### Calculated density, volume per atom and formation energy of crystals of space group R-3m

For 10 crystals of space group R-3m, the density, volume per atom and formation energy were determined by calculation. The method was PBE and the code was ABINIT.

```
crystal,density (g/cm³),volume per atom (Å³),formation energy (eV/atom)
B6P,2.6,8.8,-0.30
Ta2VB6,10.0,8.8,-0.67
Nb2VB6,6.3,8.9,-0.71
ScTi2B6,4.2,9.0,-0.98
ZrTi2B6,5.1,9.2,-1.01
Zr2VB6,5.8,9.6,-0.85
ScAlN2,4.2,10.0,-1.50
LiScF4,3.1,11.5,-3.48
NaYO2,4.2,14.2,-2.77
Rb4TeS,3.0,46.4,-1.00
```

A mean volume per atom of 9.1 Å³ is obtained for the 6 crystals that contain boron, as opposed to 20.5 Å³ for the rest of the set. On the whole, the data show an inverse tendency, with a lower formation energy mostly found alongside a larger volume per atom. One exception is Rb4TeS relative to ScAlN2. The volume per atom is 46.4 Å³ for Rb4TeS and 10.0 Å³ for ScAlN2, but the formation energy of Rb4TeS, -1.00 eV/atom, is higher than the -1.50 eV/atom of ScAlN2.